## Table of formation energy and volume per atom for crystals of space group Pmm2

We calculated the formation energy and volume per atom of 11 crystals of space group Pmm2 with PBE+D3(BJ), using VASP, and list them in the following table.

| crystal | formation energy (eV/atom) | volume per atom (Å³) |
|---|---|---|
| Al3InB4N8 | -0.428 | 11.053 |
| Sc3Al2B3N8 | -0.739 | 12.098 |
| Nb2ReMoS8 | -1.046 | 17.692 |
| ZrW3S8 | -1.004 | 18.254 |
| AlB3Sb2P2 | 0.706 | 19.308 |
| Mo3SnSe4S4 | -0.539 | 19.928 |
| Ta2WMoSe8 | -0.699 | 20.505 |
| W3MoTe4Se4 | -0.336 | 22.220 |
| AlAgSeO | -0.754 | 23.827 |
| SiGeSb2Cl2 | 0.024 | 29.311 |
| CdHgI2Br2 | -0.751 | 36.612 |

Within these crystals, the formation energy gives little guide to the volume per atom. Averaged over the 3 crystals that contain sulfur, the formation energy is -0.863 eV/atom, against -0.372 eV/atom for the rest.